Using GPAW 26.7.0 with MS2, we computed the band gaps for a set of 18 crystals that contain oxygen, listed in the table that follows. All calculations start from structures relaxed earlier with rev-vdW-DF2. Mean atomic masses are included for reference. They come from the formulas, not from the calculations.

```
crystal    structure  band gap (eV)  mean atomic mass (u)
PbO           P4/nmm           1.18                 111.6
SnPbO2        Cmc2_1           1.40                  89.5
HfPbO3          P4mm           2.26                  86.7
GePbO2        P4/nmm           1.21                  78.0
SnPbO3          P4mm           1.49                  74.8
WO2              R3m           1.10                  71.9
PbZrO3          P4mm           2.18                  69.3
PbTiO3          P4mm           1.97                  60.6
CuSn3O4         P4mm           0.00                  60.5
GeSnO2        Pmc2_1           0.64                  55.8
ZnGeO2        P4/nmm           1.33                  42.5
ZnGeO2          P4mm           1.52                  42.5
Ge5O6         P2_1/c           2.26                  41.7
Fe2Ge2O5       P-3m1           0.00                  37.4
Mn2Ge2O5       P-3m1           0.00                  37.2
AlGaO3           R3m           2.15                  28.9
MgSi2GeO6         R3           3.24                  24.9
Si5O6         P2_1/c           0.00                  21.5
```

There is no clear link between the band gap and the mean atomic mass in these results. A nearly equal band gap, 2.18 eV for PbZrO3 and 2.15 eV for AlGaO3, does not mean a similar mean atomic mass: here it is 69.3 u against 28.9 u.